Volumes per atom across crystals of two elements

The values below are calculated with r2SCAN in VASP and cover the volumes per atom of 16 crystals of two elements. The calculations do not produce the mean atomic mass, which follows from the chemical formula.

<table>
<tr><th>crystal</th><th>mean atomic mass (u)</th><th>volume per atom (Å³)</th></tr>
<tr><td>BaGa2 (P6/mmm)</td><td>92</td><td>28.858</td></tr>
<tr><td>HgF2 (fluorite)</td><td>80</td><td>14.341</td></tr>
<tr><td>PtMo (P-3m1)</td><td>146</td><td>15.630</td></tr>
<tr><td>Zr3C2 (P6_3/mmc)</td><td>60</td><td>15.889</td></tr>
<tr><td>LiPt7 (Fm-3m)</td><td>172</td><td>14.829</td></tr>
<tr><td>NbP (I4_1md)</td><td>62</td><td>16.107</td></tr>
<tr><td>NbW2 (I4/mmm)</td><td>154</td><td>16.542</td></tr>
<tr><td>Rh3Ru (Cu3Au type)</td><td>102</td><td>13.708</td></tr>
<tr><td>Si3Ge (Pmma)</td><td>39</td><td>20.712</td></tr>
<tr><td>Al2Pt (P4/mmm)</td><td>83</td><td>17.442</td></tr>
<tr><td>TiCr2 (P6_3/mmc)</td><td>51</td><td>13.157</td></tr>
<tr><td>Si3Sn (P3m1)</td><td>51</td><td>23.551</td></tr>
<tr><td>Al2Pb (I4/mmm)</td><td>87</td><td>21.963</td></tr>
<tr><td>InP (P4/mmm)</td><td>73</td><td>21.618</td></tr>
<tr><td>SrGa2 (I4_1/amd)</td><td>76</td><td>25.108</td></tr>
<tr><td>Ti3W (R-3m)</td><td>82</td><td>16.433</td></tr>
</table>

No consistent trend links the mean atomic mass to the volume per atom among the crystals listed. With 28.858 Å³, BaGa2 tops the table in volume per atom, and TiCr2 comes last with 13.157 Å³.